A table of films with (001) faces with their band gap, electron affinity and ionisation energy

The table below listed the band gap, electron affinity and ionisation energy of 6 films with (001) faces, all calculated with PBE in Quantum ESPRESSO 7.5. The structures used here had first been relaxed with a different method, PBEsol.

| crystal | crystal structure | film | band gap (eV) | electron affinity (eV) | ionisation energy (eV) |
|---|---|---|---|---|---|
| LiCl(001) | rock salt | 10.2 Å | 5.92 | 1.151 | 7.07 |
| Ta2ZnO6(001) | C2 | 5.8 Å | 3.81 | 2.111 | 5.92 |
| ZrO2(001) | P2_1/c | 10.4 Å | 3.58 | 3.425 | 7.01 |
| Ge(001) | diamond | 8.5 Å, H-capped | 1.22 | 3.588 | 4.81 |
| SiGeO4(001) | P2_1/c | 9.4 Å | 2.66 | 4.468 | 7.13 |
| Sn3S2O4(001) | – | 8 Å, S at the surface | 0.86 | 5.714 | 6.58 |

Crystals with a larger electron affinity mostly had a smaller band gap, though the tendency was not strict. For SiGeO4(001) compared with Ge(001), the tendency was reversed. The electron affinity was 4.468 eV against 3.588 eV, while the band gap was 2.66 eV against 1.22 eV, so SiGeO4(001) had the larger electron affinity and still the larger band gap.